Calculated volume per atom, density and density of states near the Fermi level for 9 crystals of space group P4/mmm. Method: r2SCAN. Code: VASP 6.6.1. Mean atomic mass is not a calculated result. It follows from the formula.

```
crystal    volume per atom (Å³)  density (g/cm³)  DOS within 0.2 eV of the Fermi level (states/eV per atom)  mean atomic mass (u)
HfW                        18.5            16.24                                                      0.900                 181.2
InPbTe2                    32.8             7.29                                                      0.378                 144.3
ZnCdTe2                    26.1             6.89                                                      0.420                 108.2
CuPbSe2                    23.2             7.66                                                      0.581                 107.2
Mn4In5Ni                   17.9             7.91                                                      0.584                  85.3
BaTa2PbO6                  13.6             9.83                                                      0.335                  80.2
CoNiSi4                    12.6             5.04                                                      0.173                  38.3
Al3Cu                      14.6             4.12                                                      0.279                  36.1
Mg2ZnCuO4                   9.4             5.35                                                      0.175                  30.2
```

- Where the density of states near the Fermi level is higher, the density is mostly higher as well.
- One case that does not fit: ZnCdTe2 against BaTa2PbO6. The density of states near the Fermi level of ZnCdTe2 is higher (0.420 states/eV per atom against 0.335 states/eV per atom). Its density is lower (6.89 g/cm³ against 9.83 g/cm³).
- Mean density for the 3 crystals that contain copper: 5.71 g/cm³. For the rest: 8.87 g/cm³.